The data set covers 7 crystals that contain sodium. For each crystal it gives minimum direct gap, density and volume per atom, calculated with PBE using the unnamed code.

| crystal | structure | minimum direct gap (eV) | density (g/cm³) | volume per atom (Å³) |
|---|---|---|---|---|
| NaMgF3 | cubic perovskite | 6.36 | 2.8 | 12.4 |
| Cs2NaBiF6 | Fm-3m | 5.16 | 5.0 | 20.4 |
| NaYS2 | R-3m | 3.11 | 3.2 | 23.0 |
| NaCl | rock salt | 5.00 | 2.1 | 23.1 |
| NaZnCl3 | cubic perovskite | 2.14 | 2.7 | 23.7 |
| NaBr | rock salt | 4.07 | 3.1 | 27.5 |
| NaI | CsCl type | 2.82 | 3.7 | 33.5 |

The minimum direct gap ranges from 2.14 eV for NaZnCl3 to 6.36 eV for NaMgF3. A larger minimum direct gap tends to go with a smaller volume per atom. NaCl and NaYS2 are one exception to this. The minimum direct gap of NaCl is larger (5.00 eV against 3.11 eV). Its volume per atom is larger (23.1 Å³ against 23.0 Å³).